# Computed values of substitution energy, change in volume per atom and distance to the site's neighbours in point defects in crystals that contain aluminium

UPET was used with PET-OMat-S to calculate substitution energy, change in volume per atom and distance to the site's neighbours. The calculations cover 16 point defects in crystals that contain aluminium. The table below gives the results.

| crystal | crystal structure | defect | substitution energy (eV) | change in volume (%) | mean distance to neighbours (Å) |
|---|---|---|---|---|---|
| AlBN2 | P3m1 | Si-doped, cell of 36 atoms | 0.39 | -1.4 | 1.7369 |
| ScAlMgO4 | R3m | Sn-doped, +0.5% biaxial strain in the (0001) plane, cell of 28 atoms | 5.40 | 2.8 | 2.0578 |
| TiNbAlC | P-3m1 | W-doped, cell of 32 atoms | 0.73 | -0.5 | 2.1062 |
| Mn2AlB2 | Cmmm | Co-doped, cell of 25 atoms | 0.54 | 0.2 | 2.1407 |
| YSc2AlN4 | P2/m | Ga-doped, cell of 32 atoms | 1.77 | 1.0 | 2.2939 |
| AlGa2PN2 | Cm | As-doped, cell of 36 atoms | 0.75 | 0.8 | 2.3347 |
| AlGaAsN | Pmm2 | Si-doped, cell of 32 atoms | 1.38 | 4.4 | 2.4498 |
| AlNi | CsCl type | Co-doped, cell of 32 atoms | 0.21 | -0.2 | 2.4882 |
| GaAlP2 | I-42d | In-doped, cell of 32 atoms | 0.94 | 1.5 | 2.5273 |
| Al5In3P8 | Cm | Hg-doped, cell of 32 atoms | 2.13 | 1.4 | 2.5460 |
| BaAlGe | P-6m2 | Zn-doped, +2.25% biaxial strain in the (0001) plane, cell of 24 atoms | -0.16 | -0.2 | 2.5792 |
| AlAs | zinc blende | Sb-doped, cell of 32 atoms | 0.85 | 1.6 | 2.6356 |
| Al2CdS4 | spinel | Bi-doped, cell of 28 atoms | 2.33 | 2.5 | 2.6540 |
| LaMg2Al3 | P6/mmm | Cu-doped, cell of 36 atoms | -0.51 | -1.6 | 2.7023 |
| Ti2NbAl9 | C2/m | Ga-doped, cell of 24 atoms | 0.01 | 0.1 | 2.8341 |
| SrCaZr2Al8 | R3m | Ti-doped, cell of 48 atoms | 0.76 | -0.4 | 3.1839 |

For Sn-doped ScAlMgO4, the substitution energy is 5.40 eV. No other crystal in the table reaches this value. At the other end, Cu-doped LaMg2Al3 has the lowest substitution energy, -0.51 eV. The substitution energy and the change in volume per atom mostly rise together. Where the substitution energy is higher, the change in volume per atom is usually larger too. W-doped TiNbAlC and Ga-doped Ti2NbAl9 are an example of an exception. Although the substitution energy of W-doped TiNbAlC is higher, at 0.73 eV against 0.01 eV, its change in volume per atom is smaller, at -0.5 % against 0.1 %. A further exception concerns Si-doped AlBN2 and Zn-doped BaAlGe. Of the two, Si-doped AlBN2 has the higher substitution energy: 0.39 eV compared with -0.16 eV. Yet the change in volume per atom of Si-doped AlBN2 is smaller than that of Zn-doped BaAlGe: -1.4 % compared with -0.2 %.